Here we give the maximum atomic spin moments of 8 crystals that contain oxygen. The values come from vdW-DF-cx calculations in SIESTA. We did not relax the structures again. They had been relaxed with PBE before. Note one point about the mean atomic mass. It is taken from the formula, not calculated.

| crystal | mean atomic mass (u) | max. spin moment of an atom (μB) |
|---|---|---|
| TiRuPb2O6 (Pmm2) | 66 | 0.43 |
| Sr2RuSnO6 (I4/m) | 49 | 1.35 |
| NbV2MoO8 (Pmmm) | 35 | 1.53 |
| HfV3O8 (Pmm2) | 38 | 1.22 |
| CrFe3O6 (R3) | 32 | 3.62 |
| TaMoO4 (P2_1/c) | 57 | 2.24 |
| ZnCuSn2O6 (R3) | 46 | 0.59 |
| NbIr2RuO8 (Cmm2) | 59 | 0.00 |

In most cases, a crystal with a larger maximum atomic spin moment has a lower mean atomic mass. This is a tendency, not a law. Compare TaMoO4 and HfV3O8: maximum atomic spin moment 2.24 μB and 1.22 μB, mean atomic mass 57 u and 38 u. Here the crystal with the larger maximum atomic spin moment has the higher mean atomic mass, against the trend.